## A table of mean nearest-neighbour distance and ionisation energy for sheets that contain selenium

For 7 sheets that contain selenium, we calculate the mean nearest-neighbour distance and ionisation energy with r2SCAN+SOC, running the calculations in the unnamed code, and collect the results in the table below.

```
crystal    mean nearest-neighbour distance (Å)  ionisation energy (eV)
HfSeS                                     2.61                   6.802
TiSn3SeS7                                 2.50                   6.752
HfSe2                                     2.69                   6.607
PbSeO3                                    1.82                   6.244
ZrHfSnSe6                                 2.69                   6.035
WSeS                                      2.45                   5.339
WMoSe4                                    2.53                   5.279
```

In these crystals, the mean nearest-neighbour distance does not follow the ionisation energy in any clear way. The highest ionisation energy belongs to HfSeS (6.802 eV) and the lowest to WMoSe4 (5.279 eV). The mean ionisation energy reaches 6.481 eV in the 3 crystals that contain hafnium and 5.904 eV in the remaining crystals.